# Calculated work function and density of states near the Fermi level of films that contain tantalum

The work function and density of states near the Fermi level of 7 films that contain tantalum are given in the table below. None of these values is measured: each was calculated with r2SCAN in VASP. The crystal structures had already been relaxed with LDA before these calculations were done.

```
crystal,crystal structure,film,work function (eV),DOS within 0.2 eV of the Fermi level (states/eV per atom)
Ta5VC6(100),C2/m,6.6 Å,3.32,0.378
TiTaAl4(100),P2/m,12.1 Å,4.15,0.408
TaNb2CN2(010),Immm,8.8 Å,3.14,0.433
TaNbN2(11-20),P-6m2,7.3 Å,4.37,0.457
Ta3W2N5(11-20),–,"7 Å, W at the surface",4.94,0.464
TaN(11-20),WC type,4.4 Å,4.24,0.945
TiTaW2(010),Cmm2,9.0 Å,4.83,1.123
```

Crystals whose work function is larger mostly turn out to have a higher density of states near the Fermi level as well. Ta5VC6(100) goes against this. Its work function is larger than that of TaNb2CN2(010) (3.32 eV against 3.14 eV), yet its density of states near the Fermi level is lower (0.378 states/eV per atom against 0.433 states/eV per atom). Of the crystals in the table, TiTaW2(010) has the highest density of states near the Fermi level (1.123 states/eV per atom) and Ta5VC6(100) has the lowest density of states near the Fermi level (0.378 states/eV per atom).